Calculated Grüneisen parameter and longitudinal speed of sound of crystals that contain phosphorus

This brief covers 11 crystals that contain phosphorus. Their Grüneisen parameter and longitudinal speed of sound, as listed in the table, were calculated with PBEsol in VASP.

| crystal | Grüneisen parameter at 300 K | longitudinal speed of sound (km/s) |
|---|---|---|
| GaAlP2 (I-42d) | 0.52 | 6.83 |
| In3AsP2 (Imm2) | 0.61 | 4.52 |
| In4AsP3 (R3m) | 0.62 | 4.58 |
| ZnSnP2 (I-42d) | 0.68 | 5.27 |
| B3P2N (Imm2) | 0.92 | 12.09 |
| B4P3N (Cm) | 1.10 | 11.46 |
| RuP4 (P2_1/c) | 1.16 | 7.92 |
| TaP (I4_1md) | 1.41 | 5.79 |
| BaZn2P2 (I4/mmm) | 1.64 | 4.49 |
| MgNiP (half-Heusler) | 2.18 | 6.22 |
| CaPd2P2 (Fmmm) | 2.23 | 5.56 |

The longitudinal speed of sound and the Grüneisen parameter of these crystals do not appear to be related in any systematic way. In terms of Grüneisen parameter, CaPd2P2 (2.23) and GaAlP2 (0.52) mark the two ends of the range. A close agreement in longitudinal speed of sound between In3AsP2 (4.52 km/s) and BaZn2P2 (4.49 km/s) is not reflected in their Grüneisen parameter, which is 0.61 for In3AsP2 and 1.64 for BaZn2P2.